Entries: 13 films with (001) faces that contain silicon. For each, mean nearest-neighbour distance and work function as calculated with PBEsol (VASP 6.6.1).

```
crystal        crystal structure                     film  mean nearest-neighbour distance (Å)  work function (eV)
YbSi(001)                   Cmcm                    5.8 Å                               2.7059               3.467
Ti2Al3Si(001)                  –  12 Å, Si at the surface                               2.7186               3.975
W3Si4Ge2(001)               C2/m                    9.0 Å                               2.5391               4.196
HfTa2Si6(001)                  –  13 Å, Si at the surface                               2.5780               4.233
HfSi2(001)                  Cmcm                    3.6 Å                               2.4928               4.299
Hf2TaSi3(001)                  –   8 Å, Ta at the surface                               2.5151               4.422
MnSi(001)                  P2_13                    4.5 Å                               2.3360               4.458
TiAlSi(001)                    –   7 Å, Al at the surface                               2.5346               4.496
Ni2Si(001)                  Pnma                    7.0 Å                               2.2798               4.611
RuSi(001)                  P2_13                   11.7 Å                               2.3936               4.718
NiSi(001)                  P2_13                    8.9 Å                               2.3096               4.782
PtSi(001)                   Pnma                    8.9 Å                               2.3988               4.851
Pa3Si2C4(001)                  –   9 Å, Si at the surface                               1.9218               5.043
```

In most rows a larger mean nearest-neighbour distance goes with a smaller work function. PtSi(001) vs Ni2Si(001): the mean nearest-neighbour distance of PtSi(001) is larger (2.3988 Å vs 2.2798 Å), its work function larger (4.851 eV vs 4.611 eV). Contrary to the trend. Range of work function: from 3.467 eV for YbSi(001) to 5.043 eV for Pa3Si2C4(001).